For 6 crystals of space group P3m1, the table gives the band gaps, as calculated with RPBE in PySCF. Before these calculations, the structures had been relaxed with PBEsol. The mean atomic mass is not a calculated result. It follows from the formula.

| crystal | band gap (eV) | mean atomic mass (u) |
|---|---|---|
| GaInAsN | 0.0 | 68 |
| SnC | 1.5 | 65 |
| SiGe5 | 0.3 | 65 |
| CdZnS2 | 1.6 | 60 |
| AlGaIn2N4 | 0.3 | 48 |
| GaAlN2 | 2.9 | 31 |

Band gap: maximum 2.9 eV (GaAlN2), minimum 0.0 eV (GaInAsN). Band gap and mean atomic mass mostly run opposite: a larger band gap usually means a lower mean atomic mass. Counterexample: SnC and AlGaIn2N4. Band gap: 1.5 eV and 0.3 eV. Mean atomic mass: 65 u and 48 u. So SnC has the larger band gap and yet the higher mean atomic mass.

Measured band gaps are usually larger than those calculated with RPBE.